Below are 10 crystals of space group P6_3/mmc. The columns give their density of states near the Fermi level and volume per atom. These values come from r2SCAN calculations in GPAW 26.7.0. The mean atomic mass does not come from the calculations. The formula fixes it.

```
crystal  DOS within 0.2 eV of the Fermi level (states/eV per atom)  mean atomic mass (u)  volume per atom (Å³)
TlSe                                                          0.49                141.68                  33.1
Hf2ZnC                                                        0.47                108.59                  16.3
Ga2Re                                                         0.33                108.55                  16.1
Ag                                                            0.27                107.87                  17.4
MgTe2                                                         0.14                 93.17                  32.9
Ti2Ga                                                         1.06                 55.15                  16.0
Ti2CdC                                                        0.50                 55.04                  14.9
ZrC                                                           0.08                 51.62                  15.3
SrMg3                                                         0.66                 40.13                  30.2
Sc2Al                                                         1.20                 38.96                  21.3
```

The largest volume per atom belongs to TlSe, with 33.1 Å³. The smallest belongs to Ti2CdC, with 14.9 Å³. The volume per atom and the mean atomic mass seem unrelated in this set.